This entry holds the formation energy and volume per atom of 9 crystals of space group C2/c that contain fluorine, as calculated with PBE+U in VASP. The mean atomic mass comes straight from the formula. It is not an output of the calculations.

| crystal | formation energy (eV/atom) | volume per atom (Å³) | mean atomic mass (u) |
|---|---|---|---|
| VHgF5 | −2.56 | 15.8 | 49.50 |
| CaMnAgF6 | −2.90 | 15.0 | 35.21 |
| MnTlCu2F7 | −2.20 | 14.8 | 47.22 |
| CrTeO4F | −1.83 | 14.7 | 37.51 |
| BaMnCuF7 | −2.97 | 14.4 | 38.88 |
| LiV2PbF9 | −3.10 | 14.0 | 37.46 |
| BaAlNiF7 | −3.49 | 13.6 | 35.60 |
| LiMnCdF6 | −2.79 | 12.8 | 32.03 |
| LiCo2F7 | −2.40 | 11.4 | 25.78 |

For VHgF5 the volume per atom is 15.8 Å³. No crystal in the table goes above that. For LiCo2F7 it is 11.4 Å³, and none goes below. Now compare mean atomic mass and volume per atom. Crystals with a higher mean atomic mass mostly have a larger volume per atom as well. This is a tendency, not a strict rule. Here is a case that breaks the rule. BaMnCuF7 has a mean atomic mass of 38.88 u, CaMnAgF6 one of 35.21 u. So the mean atomic mass is higher for BaMnCuF7. Its volume per atom is 14.4 Å³, though, and that is smaller than 15.0 Å³ for CaMnAgF6.